## Table of lattice parameter c and mean nearest-neighbour distance for crystals of space group P6_322 that contain nitrogen

I calculated the lattice parameter c and mean nearest-neighbour distance of 6 crystals of space group P6_322 that contain nitrogen with PBEsol, using GPAW 26.7.0, and the values are collected in the table below. I added the mean atomic mass for comparison, but it comes straight from the formula rather than from the calculations.

| crystal | mean atomic mass (u) | c (Å) | mean nearest-neighbour distance (Å) |
|---|---|---|---|
| Ni3N | 48 | 4.24 | 1.86 |
| Zr3CN2 | 52 | 5.47 | 2.29 |
| Zr3C2N | 52 | 5.44 | 2.31 |
| Fe3N | 45 | 4.28 | 1.89 |
| Co3N | 48 | 4.28 | 1.86 |
| Pt3N | 150 | 4.64 | 2.11 |

Of all the crystals here, Zr3CN2 has the largest lattice parameter c, 5.47 Å, and Ni3N the smallest lattice parameter c, 4.24 Å. As far as I can see, mean nearest-neighbour distance and lattice parameter c tend to rise together here. Zr3C2N and Zr3CN2 don't fit the trend. Although Zr3C2N has the larger mean nearest-neighbour distance (2.31 Å versus 2.29 Å), its lattice parameter c is smaller: 5.44 Å against 5.47 Å.